Calculated band gaps of crystals with the wurtzite structure

Using B3LYP in VASP, we calculated the band gaps of 6 crystals with the wurtzite structure, and the results are collected in the table below. The crystal structures had already been relaxed with PBE before these calculations were made. The mean atomic mass needs no calculation of this kind, as it follows from the formula alone.

| crystal | mean atomic mass (u) | band gap (eV) |
|---|---|---|
| GaSb | 96 | 0.3 |
| AlN | 20 | 6.0 |
| AlSb | 74 | 2.1 |
| BN | 12 | 7.3 |
| GaN | 42 | 3.4 |
| InSb | 118 | 0.5 |

BN has the largest band gap in the table, 7.3 eV, and GaSb the smallest band gap, 0.3 eV. As a loose trend, the mean atomic mass is lower in those crystals whose band gap is larger.

The trend is not without exceptions. The band gap of InSb is larger than that of GaSb, 0.5 eV compared with 0.3 eV, but the mean atomic mass of InSb is higher: 118 u against 96 u. If the table is split in two, the 3 crystals that contain antimony average 1.0 eV in band gap, while the remaining ones average 5.6 eV.